### Values of density and mean nearest-neighbour distance for a set of crystals of space group R-3m

Here are 19 crystals of space group R-3m with their density and mean nearest-neighbour distance, calculated with PET-MAD-S 1.6 using UPET. As for the mean atomic mass, that is taken from the formula rather than calculated.

```
crystal    mean atomic mass (u)  density (g/cm³)  mean nearest-neighbour distance (Å)
Hg2TeSe                   151.9              9.7                                 2.94
ZrVN2                      42.5              6.8                                 2.16
AlCu2Ag                    65.5              8.0                                 2.53
GaAg3                      98.3              9.6                                 2.89
ZnAu                      131.2             13.6                                 2.71
Hf2CN                      95.7             13.1                                 2.29
HgCdTe2                   142.1              8.3                                 3.04
ZrNbO4                     41.4              6.5                                 2.16
Mg6ZnO7                    23.1              4.1                                 2.10
BaHgO2                     92.5              6.4                                 2.15
Zn2Cd3O5                   54.8              7.8                                 2.23
MgS2                       29.5              2.4                                 2.26
Pb5Te3Se2                 157.7              8.0                                 3.19
AlAg                       67.4              6.8                                 2.79
K4CdP2                     47.2              2.2                                 2.91
AgBiS2                     95.2              7.1                                 2.80
Li2BrCl                    32.3              2.9                                 2.63
Ag                        107.9             10.3                                 2.91
NaAg4Sb2                   99.7              7.4                                 2.86
```

The largest mean nearest-neighbour distance belongs to Pb5Te3Se2 (3.19 Å), while Mg6ZnO7 has the smallest (2.10 Å). Where the mean nearest-neighbour distance is larger, the mean atomic mass tends to be higher too. Li2BrCl doesn't follow this. Its mean nearest-neighbour distance is larger than that of BaHgO2 (2.63 Å against 2.15 Å), yet its mean atomic mass, 32.3 u, is lower than the 92.5 u of BaHgO2. Hg2TeSe and K4CdP2 have nearly the same mean nearest-neighbour distance (2.94 Å and 2.91 Å), but clearly different values of the mean atomic mass: 151.9 u against 47.2 u.